# Change in volume per atom, distance to the site's neighbours and density of states near the Fermi level of bismuth-doped crystals

The table below lists the change in volume per atom, distance to the site's neighbours and density of states near the Fermi level of 16 bismuth-doped crystals, all calculated with r2SCAN in VASP.

```
crystal    crystal structure                      defect  change in volume (%)  mean distance to neighbours (Å)  DOS within 0.4 eV of the Fermi level (states/eV per atom)
VO2                 P4_2/mnm  Bi-doped, cell of 24 atoms                 7.116                             2.23                                                      0.359
TiVO4                P-42_1m  Bi-doped, cell of 24 atoms                 7.385                             2.25                                                      0.144
ZrTi2N3                P-3m1  Bi-doped, cell of 24 atoms                 3.339                             2.37                                                      0.367
TiNb2MoN4              P-6m2  Bi-doped, cell of 32 atoms                 3.951                             2.39                                                      0.509
Zr3HfN4                 Cmmm  Bi-doped, cell of 32 atoms                 2.533                             2.39                                                      0.314
TaNb2CN2                P3m1  Bi-doped, cell of 24 atoms                 3.673                             2.45                                                      0.384
Zr2Hf2CN3               P3m1  Bi-doped, cell of 32 atoms                 2.233                             2.45                                                      0.252
TaWN2                   Pmm2  Bi-doped, cell of 24 atoms                 4.068                             2.46                                                      0.330
Si7Ge3Sn2               P3m1  Bi-doped, cell of 36 atoms                 0.714                             2.66                                                      0.178
PdIrGe                P4/nmm  Bi-doped, cell of 24 atoms                 2.916                             2.67                                                      0.626
W                        bcc  Bi-doped, cell of 32 atoms                 1.160                             2.84                                                      0.443
Mo3Sn                  Pm-3n  Bi-doped, cell of 32 atoms                 0.585                             2.89                                                      0.565
TaPbS2              P6_3/mmc  Bi-doped, cell of 32 atoms                 0.225                             2.91                                                      0.285
ZrCo2Si2              I4/mmm  Bi-doped, cell of 25 atoms                 2.643                             3.00                                                      0.540
Cd3TeSe2               P-3m1  Bi-doped, cell of 24 atoms                 0.409                             3.07                                                      0.203
InTe               rock salt  Bi-doped, cell of 32 atoms                 1.260                             3.16                                                      0.436
```

- Bi-doped InTe has the largest distance to the site's neighbours in the table at 3.16 Å, while Bi-doped VO2 has the smallest at 2.23 Å.
- There is a general tendency for the distance to the site's neighbours to be smaller where the change in volume per atom is larger, with some exceptions.
- One pair that goes against the trend is Bi-doped ZrCo2Si2 and Bi-doped Si7Ge3Sn2. The change in volume per atom is 2.643 % for Bi-doped ZrCo2Si2 and 0.714 % for Bi-doped Si7Ge3Sn2, while the distance to the site's neighbours is 3.00 Å and 2.66 Å, so the distance to the site's neighbours of Bi-doped ZrCo2Si2 is larger despite its larger change in volume per atom.
- Likewise, the change in volume per atom of Bi-doped TaWN2 is larger than that of Bi-doped Zr3HfN4 (4.068 % compared with 2.533 %), although its distance to the site's neighbours (2.46 Å) is larger than the 2.39 Å found for Bi-doped Zr3HfN4.
- The 3 crystals that contain titanium have a mean distance to the site's neighbours of 2.34 Å, against 2.71 Å for the rest.